**Crystals of space group P-3m1 that contain sulfur: Young's modulus, elastic constant C11 and lattice parameter a**

The values in this table are calculated Young's modulus, elastic constant C11 and lattice parameter a for 15 crystals of space group P-3m1 that contain sulfur, obtained with LDA as implemented in CP2K 2026.2.

\begin{tabular}{lrrr}
\hline
crystal & Young's modulus (GPa) & C11 (GPa) & a (Å) \\
\hline
ZrTiS4 & 84.38 & 155 & 3.46 \\
GeSeS & 54.79 & 135 & 3.46 \\
ZrTiSe2S2 & 74.75 & 136 & 3.52 \\
Al2Ge2S5 & 57.92 & 113 & 3.56 \\
Al2SeS & 50.18 & 108 & 3.61 \\
Ga2SeS & 52.39 & 113 & 3.63 \\
ZrSeS & 67.45 & 129 & 3.64 \\
SnSeS & 58.54 & 126 & 3.72 \\
Sb2S3 & 51.42 & 100 & 3.85 \\
In2Se2S & 39.36 & 99 & 3.87 \\
In2SeS & 41.71 & 76 & 3.90 \\
Sn6SeS5 & 92.37 & 111 & 4.05 \\
Pb6SeS5 & 91.05 & 109 & 4.13 \\
CdPb2Te2S & 64.31 & 93 & 4.30 \\
SnPb2Te2S & 82.05 & 96 & 4.34 \\
\hline
\end{tabular}

- A higher elastic constant C11 is, as a rule, accompanied by a smaller lattice parameter a.
- The tendency does not hold for SnSeS and Al2SeS. Although the elastic constant C11 of SnSeS, 126 GPa, is higher than that of Al2SeS, 108 GPa, its lattice parameter a of 3.72 Å is larger than the 3.61 Å of Al2SeS.
- The same holds for Sn6SeS5 and Sb2S3: although the elastic constant C11 of Sn6SeS5 is higher, at 111 GPa against 100 GPa for Sb2S3, the lattice parameter a of Sn6SeS5 is larger, at 4.05 Å against 3.85 Å.
- Going down the group gives a lattice parameter a that rises throughout: Al2SeS 3.61 Å, Ga2SeS 3.63 Å, In2SeS 3.90 Å.
- Averaged over the 3 crystals that contain lead, the lattice parameter a is 4.26 Å. For the rest it is 3.69 Å.